The table lists the shear modulus and longitudinal speed of sound of 17 crystals that contain germanium, calculated with GFN1-xTB in tblite.

| crystal | structure | shear modulus (GPa) | longitudinal speed of sound (km/s) |
|---|---|---|---|
| Ge5Sn7 | P3m1 | 13.1 | 3.651 |
| Ge3Sn | Fmm2 | 19.9 | 4.215 |
| SiGe2Sn3 | Cm | 21.2 | 4.239 |
| Si2Ge4SnPb | Cm | 28.5 | 4.415 |
| TaSi3Ge4 | Amm2 | 18.7 | 4.486 |
| SiGe3Sn2 | Cmc2_1 | 27.0 | 4.564 |
| Ge9Sn | Imm2 | 32.0 | 4.654 |
| Si6GeSn5 | Cm | 25.5 | 4.897 |
| Si2Ge3Sn | C222_1 | 33.6 | 5.182 |
| Si5GeSn2 | P3m1 | 27.7 | 5.246 |
| Si4Ge5Sn | I-4m2 | 33.4 | 5.361 |
| Ga8GeSnO16 | P-1 | 49.5 | 5.605 |
| Si4GeSn | I-4m2 | 32.2 | 5.862 |
| Si3Ge2SnC2 | Cmm2 | 48.1 | 6.251 |
| HfSi4GeN8 | P1 | 54.1 | 7.009 |
| SiGe3C4 | P-43m | 116.1 | 8.054 |
| GeC7 | P-43m | 280.7 | 12.891 |

The shear modulus mostly rises with the longitudinal speed of sound: a higher longitudinal speed of sound tends to mean a higher shear modulus. Exceptions exist. For Si6GeSn5, the longitudinal speed of sound is 4.897 km/s and the shear modulus 25.5 GPa, for Si2Ge4SnPb they are 4.415 km/s and 28.5 GPa, so the longitudinal speed of sound of Si6GeSn5 is higher while its shear modulus is lower. GeC7 has the highest shear modulus, 280.7 GPa, and Ge5Sn7 the lowest, 13.1 GPa.